## Crystals that contain nitrogen: elastic constant C33, Poisson's ratio, Drude plasma energy and formation energy

Here you find 8 crystals that contain nitrogen with their elastic constant C33, Poisson's ratio, Drude plasma energy and formation energy, all calculated with PBEsol using VASP.

```json
[
  {"crystal": "TaWN (P3m1)", "C33 (GPa)": 454.25, "Poisson's ratio": 0.352, "Drude plasma energy (eV)": 7.272, "formation energy (eV/atom)": -0.467},
  {"crystal": "TiWN (P4/nmm)", "C33 (GPa)": 343.57, "Poisson's ratio": 0.312, "Drude plasma energy (eV)": 5.242, "formation energy (eV/atom)": -0.409},
  {"crystal": "Ta3VN2 (P3m1)", "C33 (GPa)": 449.79, "Poisson's ratio": 0.296, "Drude plasma energy (eV)": 5.298, "formation energy (eV/atom)": -0.955},
  {"crystal": "HfNbN (P4/nmm)", "C33 (GPa)": 420.09, "Poisson's ratio": 0.285, "Drude plasma energy (eV)": 4.776, "formation energy (eV/atom)": -1.272},
  {"crystal": "ZrN (rock salt)", "C33 (GPa)": 585.49, "Poisson's ratio": 0.255, "Drude plasma energy (eV)": 8.916, "formation energy (eV/atom)": -1.971},
  {"crystal": "HfTi2N3 (P-3m1)", "C33 (GPa)": 491.15, "Poisson's ratio": 0.234, "Drude plasma energy (eV)": 6.793, "formation energy (eV/atom)": -1.939},
  {"crystal": "TaMo2CN2 (P-6m2)", "C33 (GPa)": 860.65, "Poisson's ratio": 0.230, "Drude plasma energy (eV)": 4.333, "formation energy (eV/atom)": -0.752},
  {"crystal": "Zr2TaC2N (P-3m1)", "C33 (GPa)": 491.78, "Poisson's ratio": 0.223, "Drude plasma energy (eV)": 5.845, "formation energy (eV/atom)": -1.243}
]
```

No crystal in the table has an elastic constant C33 above that of TaMo2CN2 (860.65 GPa) or below that of TiWN (343.57 GPa). In most cases, the crystals whose Poisson's ratio is higher are those whose elastic constant C33 is lower. Compare TaWN with HfNbN: with Poisson's ratio values of 0.352 and 0.285, the Poisson's ratio of TaWN is higher. Its elastic constant C33, however, is higher, at 454.25 GPa against 420.09 GPa. I find HfTi2N3 and TaMo2CN2 nearly matched in Poisson's ratio (0.234, 0.230), while their elastic constant C33 values (491.15 GPa, 860.65 GPa) are clearly different.